The table lists 9 crystals that contain indium. For each, it gives the formation energy, density and volume per atom. The values were calculated with r2SCAN in the unnamed code.

```
crystal    structure  formation energy (eV/atom)  density (g/cm³)  volume per atom (Å³)
MgGaInSe4        R3m                     −0.8269             4.80                 25.91
InCuSe2         P3m1                     −0.4902             5.68                 24.60
In3Co       P6_3/mmc                      0.3057             7.10                 23.60
Li2GaInS4        I-4                     −1.1818             3.17                 21.39
Zn3InSe3S     P4/mmm                     −0.5556             6.13                 19.65
In3AuPd4       P-6m2                     −0.0295            10.74                 18.68
ScAl2InN4      P-42m                     −1.2146             4.47                 12.53
GaInCuO4         R3m                     −1.5485             6.42                 11.54
Ga3InO6          R-3                     −1.9755             6.72                 10.38
```

- The volume per atom was largest for MgGaInSe4 (25.91 Å³) and smallest for Ga3InO6 (10.38 Å³).
- We saw a tendency in the table. Where the volume per atom was larger, the formation energy was mostly higher too.
- An exception appeared with MgGaInSe4. Its volume per atom of 25.91 Å³ exceeded the 18.68 Å³ of In3AuPd4. Its formation energy of −0.8269 eV/atom was nonetheless lower than that of In3AuPd4, which was −0.0295 eV/atom.
- The 3 crystals that contain selenium had a mean volume per atom of 23.39 Å³. The others averaged 16.35 Å³.